Films that contain zirconium: density of states near the Fermi level and work function

This section looks at 10 films that contain zirconium. For each of them, the density of states near the Fermi level and work function were calculated with r2SCAN, using VASP 6.6.1. A separate method, PBEsol, was used to relax the crystal structures before these calculations were made.

```
crystal,crystal structure,film,DOS within 0.2 eV of the Fermi level (states/eV per atom),work function (eV)
ZrB12(001),Fm-3m,7.4 Å,0.2,5.4
ZrCo2Si2(100),I4/mmm,3.7 Å,0.8,4.6
ZrHfTi6(0001),–,"9 Å, Zr at the surface",1.5,4.5
Zr2HfB6(10-11),–,"13 Å, Hf at the surface",0.2,4.3
Zr2Al3Ir5(110),–,"11 Å, Zr at the surface",0.5,3.9
Zr2SnC(11-20),P6_3/mmc,8.4 Å,0.5,3.5
Th3Zr2N5(001),–,"13 Å, Zr at the surface",0.4,2.7
Zr2AlN3(001),I4/mmm,20.0 Å,0.3,2.7
ZrSi(100),Pnma,10.4 Å,0.5,2.5
Zr3CN2(010),Immm,6.9 Å,0.3,2.4
```

Knowing the density of states near the Fermi level of a crystal here does not say much about its work function.